**Maximum shift of a host atom and density of states near the Fermi level of point defects in crystals that contain tin**

Here we look at 17 point defects in crystals that contain tin. For each one, the table gives the maximum shift of a host atom and density of states near the Fermi level, calculated with PBE using the unnamed plane-wave code.

```
crystal	crystal structure	defect	max. shift of a host atom (Å)	DOS within 0.4 eV of the Fermi level (states/eV per atom)
Si5Sn3	R3m	Si vacancy (site 3 of 5), cell of 31 atoms	0.845	0.09
Si3GeSn2C4	P3m1	C vacancy (next to 3 Si and 1 Sn), cell of 39 atoms	0.410	0.15
Si5Ge3SnC3	Cm	Si vacancy (site 1 of 5), cell of 23 atoms	0.831	0.18
Ge7Sn	Amm2	Ge vacancy (site 5 of 5), cell of 31 atoms	0.318	0.21
Si4GeSn3	P2	Ge vacancy, cell of 31 atoms	0.668	0.23
SnP3	R-3m	P vacancy, cell of 31 atoms	0.774	0.25
SnGeSiC	Pm	Si interstitial, cell of 25 atoms	0.505	0.25
AlCu3Ag3Sn	Pm	Al-on-Cu antisite (site 3 of 3), cell of 32 atoms	0.202	0.27
Ag3Au3Sn2	Amm2	Au vacancy (site 1 of 2), cell of 31 atoms	0.084	0.30
AlAg6Sn	Pmm2	Ag vacancy (site 3 of 4), cell of 31 atoms	0.130	0.31
CuAuSnBi	P3m1	Sn-on-Cu antisite, cell of 36 atoms	0.216	0.39
GeSn	Fmmm	C interstitial, +3% biaxial strain in the (001) plane, cell of 37 atoms	0.669	0.43
AuPdSn8	C222	Sn vacancy (site 2 of 2), cell of 29 atoms	0.198	0.46
Ti5SnN6	C2/m	Sn-on-Ti antisite (site 2 of 3), cell of 24 atoms	0.157	0.46
Sn	fcc	H interstitial, cell of 28 atoms	0.138	0.55
Ni7Sn4	P-6m2	Ni vacancy (site 2 of 4), cell of 32 atoms	0.243	0.61
Co3Ag3Sn2	R-3m	Co vacancy (11-fold site), cell of 31 atoms	0.104	0.80
```

There is a tendency in the table: where the maximum shift of a host atom is larger, the density of states near the Fermi level is usually lower. It is a tendency, not a strict law, so some crystals may not follow it. One exception is given by the Ni vacancy in Ni7Sn4 and the Au vacancy in Ag3Au3Sn2, with values of maximum shift of a host atom of 0.243 Å and 0.084 Å and values of density of states near the Fermi level of 0.61 states/eV per atom and 0.30 states/eV per atom. Here the crystal with the larger maximum shift of a host atom, the Ni vacancy in Ni7Sn4, has the higher density of states near the Fermi level. Taking the mean maximum shift of a host atom over the 5 crystals that contain silicon gives 0.652 Å. For the remaining crystals, the mean is 0.269 Å. Of all the crystals in the table, the Si vacancy in Si5Sn3 has the largest maximum shift of a host atom, at 0.845 Å, and the Au vacancy in Ag3Au3Sn2 has the smallest maximum shift of a host atom, at 0.084 Å.